Calculated maximum zone-centre phonon frequency without LO shift, bulk modulus, volume per atom and minimum optical phonon frequency of crystals that contain niobium

The table lists the maximum zone-centre phonon frequency without LO shift, bulk modulus, volume per atom and minimum optical phonon frequency of 7 crystals that contain niobium, which we calculate with PET-OMat-S in UPET.

| crystal | structure | max. phonon at Γ, no LO shift (cm⁻¹) | bulk modulus (GPa) | volume per atom (Å³) | min. optical phonon at Γ (cm⁻¹) |
|---|---|---|---|---|---|
| ScNbGe2Te2 | P4mm | 240.25 | 78.5 | 21.1 | 87.5 |
| NbFePb2O6 | Amm2 | 672.29 | 96.6 | 13.7 | 43.7 |
| TiNbAl2Cu4 | Pmm2 | 358.99 | 126.3 | 14.2 | 104.4 |
| Nb3Al4C6 | R-3m | 784.64 | 208.0 | 11.5 | 90.0 |
| NbCo2Rh | P4/mmm | 234.43 | 222.1 | 13.1 | 153.8 |
| HfNbN2 | P-6 | 661.21 | 253.7 | 12.2 | 135.8 |
| TaNb2C3 | Immm | 608.70 | 294.5 | 11.4 | 118.0 |

A larger volume per atom largely goes together with a lower bulk modulus, though not for every pair of crystals. Compared with NbFePb2O6, TiNbAl2Cu4 has a larger volume per atom (14.2 Å³ against 13.7 Å³) but a higher bulk modulus (126.3 GPa against 96.6 GPa), contrary to the trend. The bulk modulus ranges from 78.5 GPa for ScNbGe2Te2 to 294.5 GPa for TaNb2C3. The bulk modulus separates Nb3Al4C6 (208.0 GPa) clearly from TaNb2C3 (294.5 GPa), even though their values of volume per atom are nearly equal at 11.5 Å³ and 11.4 Å³.